**Calculated band gap and ionisation energy of films with (001) faces**

For 9 films with (001) faces, the band gap and ionisation energy were calculated with HSEsol using the unnamed code. The results are tabulated below. Before these calculations, the structures were relaxed with PBEsol.

| crystal | crystal structure | film | band gap (eV) | ionisation energy (eV) |
|---|---|---|---|---|
| YSc2N3(001) | Immm | 9.8 Å | 1.0 | 4.19 |
| NiWO4(001) | P2/c | 7.3 Å | 3.1 | 7.87 |
| Ti3Se2O4(001) | – | 7 Å, Se at the surface | 1.4 | 6.76 |
| HfTiO4(001) | P-42_1m | 18.5 Å | 4.0 | 6.01 |
| YbTe(001) | – | 12 Å, Yb at the surface | 1.0 | 4.32 |
| Cs2O(001) | Pnnm | 6.3 Å | 1.1 | 2.18 |
| GdNbO4(001) | I4_1/a | 11.0 Å | 5.2 | 8.25 |
| TiO2(001) | – | 7 Å, O at the surface | 2.9 | 7.21 |
| ZrO2(001) | Pnma | 19.4 Å | 5.4 | 7.16 |

The band gap mostly rose with the ionisation energy across the table. NiWO4(001) and ZrO2(001) went against this tendency. NiWO4(001) had the higher ionisation energy (7.87 eV against 7.16 eV), yet its band gap (3.1 eV) was smaller than that of ZrO2(001) (5.4 eV). For TiO2(001) the ionisation energy was 7.21 eV and the band gap 2.9 eV. For ZrO2(001) the ionisation energy was close, at 7.16 eV, but the band gap was 5.4 eV.